The following values of effective hole mass and effective electron mass were calculated for 7 crystals that contain tellurium with PW91, using PySCF 2.15.1. All structures were relaxed with PBE before these calculations.

```
crystal            hole mass (mₑ)  electron mass (mₑ)
CaPbTe2 (P4/mmm)            0.134               0.133
Cs4TeSe5 (Cm)               2.160               0.547
HgTe (P3_221)               0.633               0.424
Cs2Te3 (Cmc2_1)             1.029               0.528
Pb5Te4S (I4/mmm)            0.131               0.183
Cs4Te5Se (Cm)               1.853               0.442
Cs2TeSe2 (Cmc2_1)           1.517               0.543
```

Where the effective electron mass is larger, the effective hole mass is usually larger as well. The tendency does not hold for Cs2Te3 and Cs4Te5Se. The effective electron mass of Cs2Te3 is larger, 0.528 mₑ against 0.442 mₑ, but its effective hole mass, 1.029 mₑ, is smaller than that of Cs4Te5Se, 1.853 mₑ. The mean effective hole mass is 1.843 mₑ among the 3 crystals that contain selenium and 0.482 mₑ among the others. Of the crystals listed, Cs4TeSe5 has the largest effective hole mass (2.160 mₑ) and Pb5Te4S the smallest effective hole mass (0.131 mₑ).